## Calculated formation energy and mean nearest-neighbour distance for crystals that contain niobium

The formation energy and mean nearest-neighbour distance tabulated here were calculated for 16 crystals that contain niobium. The calculations used PET-OMAD-S and were run in UPET 0.3.1.

| crystal | formation energy (eV/atom) | mean nearest-neighbour distance (Å) |
|---|---|---|
| TiNbSi3Ge (C2) | −0.6117 | 2.5589 |
| HfTa2Nb2C5 (P-1) | −0.7558 | 2.2145 |
| Ta5NbC3 (P31m) | −0.6351 | 2.1772 |
| TaNbP2 (Pmm2) | −1.0674 | 2.5146 |
| NbRh (Pmma) | −0.4067 | 2.7212 |
| Nb2WMo (Cmm2) | −0.0243 | 2.7279 |
| TaNbAsP (Imm2) | −0.8693 | 2.5360 |
| NbMoN2 (P6_3/mmc) | −0.9331 | 2.1615 |
| HfNb (CsCl type) | 0.1131 | 2.9222 |
| ScNb (R-3m) | 0.2118 | 3.0215 |
| ScTa2NbRe2 (Cm) | −0.1049 | 2.7718 |
| TaNbN2 (Pmc2_1) | −0.9143 | 2.0484 |
| Hf4NbN5 (R-3m) | −1.7866 | 2.2254 |
| NbAu7 (Im-3m) | 0.1345 | 2.8112 |
| TaNbSb4 (P2/c) | −0.2607 | 2.8374 |
| Nb2CS (P6_3/mmc) | −0.9329 | 2.2917 |

On balance, a larger mean nearest-neighbour distance goes with a higher formation energy in this set. TaNbP2 and Ta5NbC3 illustrate an exception: the mean nearest-neighbour distance of TaNbP2 (2.5146 Å) is larger than that of Ta5NbC3 (2.1772 Å), but the formation energy of TaNbP2 (−1.0674 eV/atom) is lower than that of Ta5NbC3 (−0.6351 eV/atom). Likewise, Hf4NbN5 has a larger mean nearest-neighbour distance than TaNbN2 (2.2254 Å and 2.0484 Å respectively), whereas its formation energy, at −1.7866 eV/atom, is lower than that of TaNbN2, at −0.9143 eV/atom. Comparing HfTa2Nb2C5 with Hf4NbN5 shows that similar mean nearest-neighbour distances (2.2145 Å, 2.2254 Å) can coexist with quite different formation energies (−0.7558 eV/atom, −1.7866 eV/atom). In terms of mean nearest-neighbour distance, ScNb (3.0215 Å) and TaNbN2 (2.0484 Å) mark the two ends of the range.